## Ionisation energy, minimum direct gap and electron affinity of films that contain oxygen: calculated values

The following table gives calculated values of the ionisation energy, minimum direct gap and electron affinity for 13 films that contain oxygen. All calculations were carried out with LDA in SIESTA. The crystal structures had been relaxed beforehand with r2SCAN.

```
crystal           crystal structure    film  ionisation energy (eV)  minimum direct gap (eV)  electron affinity (eV)
MgHf2O5(001)                   Cmcm   5.2 Å                     5.6                    3.781                     2.3
YAlO3(11-20)                   R-3c  10.5 Å                     6.8                    4.088                     2.7
YAuO2(10-10)               P6_3/mmc  15.3 Å                     5.7                    2.704                     3.0
KNa2AsO4(100)                 I-42m  11.5 Å                     6.3                    3.179                     3.1
ZrO2(101)                  P4_2/nmc   5.9 Å                     6.7                    3.792                     3.3
Na3BiO4(100)                  I-42m   5.2 Å                     5.8                    1.681                     4.1
ScInCu2O4(11-20)              P-3m1   4.9 Å                     4.7                    0.662                     4.1
Ag2SO4(010)                    Fddd   5.7 Å                     6.5                    1.434                     5.1
Ga2O3(100)                     C2/m  17.9 Å                     7.3                    2.084                     5.2
ZnCdO2(010)                      Cm   8.5 Å                     6.1                    0.845                     5.3
GeO2(101)                    rutile   7.3 Å                     7.4                    1.795                     5.6
SrBi2O6(11-20)                P-31m   5.6 Å                     7.2                    0.793                     6.4
TaRhO4(110)                  I4_1md   4.7 Å                     7.3                    0.910                     6.7
```

Among the crystals of the table, TaRhO4(110) had the largest electron affinity, at 6.7 eV, and MgHf2O5(001) the smallest, at 2.3 eV. Crystals with a larger electron affinity tended to have a smaller minimum direct gap. An exception was found in GeO2(101) and ScInCu2O4(11-20). Although the electron affinity was larger for GeO2(101) (5.6 eV) than for ScInCu2O4(11-20) (4.1 eV), the minimum direct gap of GeO2(101) was larger: 1.795 eV against 0.662 eV.